# Distance to the site's neighbours and change in volume per atom of point defects in crystals that contain gallium

We calculated the distance to the site's neighbours and change in volume per atom for 6 point defects in crystals that contain gallium, using AM05 in SIESTA, and collected the results in the table that follows.

```
crystal   crystal structure                      defect  mean distance to neighbours (Å)  change in volume (%)
GaInSb2                  Cm                    16.7% Te                            2.858                  3.32
GaSb               wurtzite                    12.5% Te                            2.768                  1.72
Ga5Pd                I4/mcm  Ni-doped, cell of 24 atoms                            2.567                 -2.12
Ga2AsP                  R3m                      25% Si                            2.439                  0.97
AgGaS2                I-42d                    12.5% Zn                            2.378                  0.44
Al3Ga2P5                R3m                      25% Si                            2.303                 -0.90
```

Of all the crystals here, the change in volume per atom is largest for GaInSb2 with 16.7% Te (3.32 %) and smallest for Ni-doped Ga5Pd (-2.12 %). The change in volume per atom and the distance to the site's neighbours go the same way on the whole, in that the larger the one, the larger the other, as a rule rather than without fail. An exception is AgGaS2 with 12.5% Zn: its change in volume per atom is larger than that of Ni-doped Ga5Pd (0.44 % against -2.12 %), yet its distance to the site's neighbours is smaller (2.378 Å against 2.567 Å).